The data cover 11 crystals of space group Cm. Their band gaps were computed in GPAW at the revPBE+D3(BJ) level. Before these calculations, all structures were relaxed with PBEsol. No calculation was needed for the mean atomic mass. The formula determines it.

| crystal | mean atomic mass (u) | band gap (eV) |
|---|---|---|
| Al5SbAs3P | 51.24 | 0.826 |
| ZnCd2TeS2 | 80.32 | 0.895 |
| Al5Sb2As2P | 55.92 | 0.927 |
| AlGaIn2N4 | 47.80 | 1.028 |
| AlGaAsN | 46.41 | 1.287 |
| Al3Ga2In3N8 | 42.31 | 1.375 |
| Al5InAs6 | 58.27 | 1.491 |
| AlGa5As2P4 | 54.11 | 1.513 |
| Al5InP6 | 36.30 | 1.645 |
| Al4GaInN6 | 31.38 | 2.184 |
| BaSr3Si4N8 | 39.04 | 2.883 |

Among these crystals, the band gap is largest for BaSr3Si4N8 (2.883 eV). It is smallest for Al5SbAs3P (0.826 eV). As a rule, a higher mean atomic mass comes with a smaller band gap. The trend is clear but not strict. Al5InAs6 and Al5SbAs3P go against this tendency. Al5InAs6 has the higher mean atomic mass of the two (58.27 u against 51.24 u). Yet its band gap is larger (1.491 eV against 0.826 eV). A mean band gap of 1.751 eV holds for the 5 crystals that contain nitrogen. The remaining crystals give a mean of 1.216 eV.

Band gaps from revPBE+D3(BJ) are usually too small compared with measurement.